For 7 crystals that contain silicon, the table reports minimum direct gap, effective electron mass and volume per atom. All entries come from GFN1-xTB calculations run in tblite.

```
crystal     structure  minimum direct gap (eV)  electron mass (mₑ)  volume per atom (Å³)
Si3Ge            P3m1                    0.731                 0.3                 22.56
Si3PbC4          Amm2                    2.034                 0.4                 12.51
Si4GeSnN8         R3m                    2.846                 0.5                  9.49
Si2PbN4        P2_1/m                    1.031                 0.6                 13.73
Si4GeSnN8          P1                    2.535                 0.8                 11.11
TiSi3C4          Amm2                    1.051                 2.4                 11.32
ZrSi8SnC10        R3m                    1.072                 4.2                 12.00
```

Values of minimum direct gap range from 0.731 eV for Si3Ge up to 2.846 eV for Si4GeSnN8 (R3m). Crystals with a larger volume per atom mostly have a smaller minimum direct gap, though there are exceptions. For Si3PbC4 (volume per atom 12.51 Å³, minimum direct gap 2.034 eV) and TiSi3C4 (volume per atom 11.32 Å³, minimum direct gap 1.051 eV), the tendency fails: the larger volume per atom belongs to Si3PbC4, yet its minimum direct gap is larger.